### Defect formation energy, maximum shift of a host atom and outward shift of the neighbours of indium vacancies from calculation

The table below gives the defect formation energy, maximum shift of a host atom and outward shift of the neighbours for 10 indium vacancies. All values were obtained from SevenNet-l3i5 calculations carried out in SevenNet.

```
crystal      crystal structure                                      defect  defect formation energy (eV)  max. shift of a host atom (Å)  mean outward shift of neighbours (Å)
AlIn2N3                   P3m1  In vacancy (site 3 of 4), cell of 35 atoms                           6.2                            0.3                                 0.149
In7SbAs6                 I-4m2  In vacancy (site 4 of 4), cell of 27 atoms                           1.5                            0.4                                -0.356
InAg6Sn                 P4/mmm                In vacancy, cell of 31 atoms                           0.8                            0.1                                -0.046
AlGa3In2Sb6                 Cm  In vacancy (site 2 of 2), cell of 23 atoms                           1.1                            0.4                                -0.336
GaIn2Sb3                  P3m1  In vacancy (site 1 of 2), cell of 23 atoms                           1.2                            0.4                                -0.338
GaInAs2                    R3m                In vacancy, cell of 27 atoms                           1.7                            0.4                                -0.374
InAgAu3                   P3m1                In vacancy, cell of 29 atoms                           1.4                            0.4                                -0.039
AlInO3                     R32                In vacancy, cell of 39 atoms                           6.7                            0.5                                 0.105
GaInSb2                  P-4m2                In vacancy, cell of 31 atoms                           1.0                            0.4                                -0.357
AlInAs2                     Cm  In vacancy (site 2 of 3), cell of 23 atoms                           1.9                            0.4                                -0.363
```

The outward shift of the neighbours ranges from -0.374 Å for the In vacancy in GaInAs2 to 0.149 Å for the In vacancy in AlIn2N3. The outward shift of the neighbours does not follow the defect formation energy in any clear way across the table. For the 4 crystals that contain gallium, we obtain a mean outward shift of the neighbours of -0.351 Å, while the rest average -0.092 Å. All defects considered are neutral, with energies given for atoms exchanged with the pure elements.